### Worked example: defect formation energy, maximum shift of a host atom and density of states near the Fermi level of point defects in crystals that contain aluminium

Below you will find 19 point defects in crystals that contain aluminium, together with their defect formation energy, maximum shift of a host atom and density of states near the Fermi level. These numbers were calculated using VASP 6.6.1 and PBEsol.

\begin{tabular}{lrrrrr}
\hline
crystal & crystal structure & defect & defect formation energy (eV) & max. shift of a host atom (Å) & DOS within 0.4 eV of the Fermi level (states/eV per atom) \\
\hline
Al & fcc & O interstitial, cell of 28 atoms & -3.6 & 0.132 & 0.38 \\
Al3Ga3PN5 & P3m1 & N interstitial, cell of 37 atoms & -0.8 & 0.965 & 0.08 \\
AlBAsN & Cm & Al vacancy, cell of 35 atoms & -0.4 & 1.372 & 0.15 \\
AlGaAsN & P3m1 & Ga vacancy (4-fold site), cell of 31 atoms & -0.1 & 0.415 & 0.14 \\
Al5Co & P2/m & Al-on-Co antisite, cell of 36 atoms & 0.1 & 0.134 & 0.40 \\
Ti4Nb3Al9 & P4/mmm & Al-on-Ti antisite (site 2 of 3), cell of 32 atoms & 0.1 & 0.089 & 0.61 \\
Nb3Al & Pm-3n & Nb-on-Al antisite, cell of 32 atoms & 0.6 & 0.030 & 1.12 \\
Al3Cu2Ag & P2/m & Ag vacancy, cell of 35 atoms & 0.7 & 0.110 & 0.33 \\
Hf4Al6AgAu & C2/m & Au-on-Hf antisite (next to 2 Ag, 9 Al, 1 Au and 4 Hf), cell of 36 atoms & 0.8 & 0.150 & 0.56 \\
Al2CoRu & Heusler & Al-on-Ru antisite, cell of 32 atoms & 1.0 & 0.090 & 0.38 \\
Ti3Al3Si2C4 & P3m1 & Si vacancy (site 2 of 2), cell of 47 atoms & 1.0 & 0.207 & 0.27 \\
Al4CoCu & P4/mmm & Al-on-Cu antisite, cell of 24 atoms & 1.1 & 0.097 & 0.44 \\
Al4Ir2Ru2Mo & P3m1 & Ru-on-Ir antisite (next to 7 Al and 1 Ru), cell of 36 atoms & 1.2 & 0.111 & 0.74 \\
Al6Ni2IrRu3 & P4mm & Al-on-Ni antisite (site 2 of 2), cell of 24 atoms & 1.3 & 0.146 & 0.36 \\
AlGa2Sb2P & P3m1 & Al-on-Sb antisite (next to 1 Al and 3 Ga), cell of 24 atoms & 1.6 & 0.124 & 0.21 \\
Al3NiRh2 & P-3m1 & Rh vacancy, cell of 35 atoms & 1.7 & 0.097 & 0.47 \\
Al2Ru & P4/mmm & Al vacancy, cell of 23 atoms & 2.4 & 0.126 & 0.44 \\
YAl3 & P6\_3/mmc & Al-on-Y antisite, cell of 24 atoms & 3.2 & 0.240 & 0.35 \\
Al4CoNiRu2 & R-3m & Al vacancy (8-fold site), cell of 31 atoms & 3.7 & 0.076 & 0.42 \\
\hline
\end{tabular}

The largest maximum shift of a host atom in this table is that of the Al vacancy in AlBAsN, 1.372 Å, while the smallest is that of the Nb-on-Al antisite in Nb3Al, 0.030 Å. As a rule, crystals with a higher density of states near the Fermi level have a smaller maximum shift of a host atom, though there are exceptions. Compare the Au-on-Hf antisite in Hf4Al6AgAu with the Ag vacancy in Al3Cu2Ag. Although the Au-on-Hf antisite in Hf4Al6AgAu has the higher density of states near the Fermi level of the two (0.56 states/eV per atom and 0.33 states/eV per atom), its maximum shift of a host atom of 0.150 Å is larger than the 0.110 Å of the Ag vacancy in Al3Cu2Ag. The same thing happens with the Ru-on-Ir antisite in Al4Ir2Ru2Mo and the Al vacancy in Al4CoNiRu2. Although the Ru-on-Ir antisite in Al4Ir2Ru2Mo has a higher density of states near the Fermi level than the Al vacancy in Al4CoNiRu2 (0.74 states/eV per atom versus 0.42 states/eV per atom), its maximum shift of a host atom is larger (0.111 Å versus 0.076 Å).

The defects are neutral, and their energies are for atoms exchanged with the pure elements.